Using GPAW at the PBE+D3(BJ) level, we obtain the formation energy and lattice parameter a of 9 crystals of space group P3m1, listed in the table.

| crystal | formation energy (eV/atom) | a (Å) |
|---|---|---|
| Nb2Se3S | -0.9347 | 3.391 |
| Re4Se5S3 | -0.2260 | 3.143 |
| MgZnTe2 | -0.5737 | 4.392 |
| HfVSe3S | -1.0560 | 3.530 |
| ZrTiS4 | -1.5210 | 3.514 |
| Re2W2Se5S3 | -0.4609 | 3.210 |
| Ga4Tl4Se7S | -0.3333 | 3.918 |
| ZrNb4TeSe9 | -0.8775 | 3.497 |
| NbReMo2S8 | -0.9045 | 3.197 |

Among the crystals, MgZnTe2 reaches the largest lattice parameter a with 4.392 Å, while Re4Se5S3 shows the smallest lattice parameter a with 3.143 Å. In this table the lattice parameter a and the formation energy show no clear relation.